For 6 crystals of space group C2/m, the table shows the volume per atom, formation energy and maximum atomic spin moment. These were obtained from PBE+U calculations in VASP.

```
crystal,volume per atom (Å³),formation energy (eV/atom),max. spin moment of an atom (μB)
KTl2NiF6,18.40,-2.242,2.33
Na2V2O3F2,16.20,-2.468,1.84
RbLiMnO2,15.10,-1.840,4.46
V4PbO8,14.58,-2.303,1.86
CrFe2Sb3O9,12.84,-1.753,4.21
Na3MnNi2O6,10.44,-1.638,3.13
```

The formation energy and the maximum atomic spin moment tend to rise together. Where the formation energy is higher, the maximum atomic spin moment is mostly larger too. The tendency fails for Na3MnNi2O6 and RbLiMnO2. Of the two, Na3MnNi2O6 has the higher formation energy, with -1.638 eV/atom against -1.840 eV/atom. But the maximum atomic spin moment of Na3MnNi2O6 is smaller: 3.13 μB against 4.46 μB. The maximum atomic spin moment of RbLiMnO2 is 4.46 μB, the largest in the table. The maximum atomic spin moment of Na2V2O3F2 is 1.84 μB, the smallest. Not every crystal here has been made. Calculations of this kind cannot tell whether it can be. Some are known only on paper.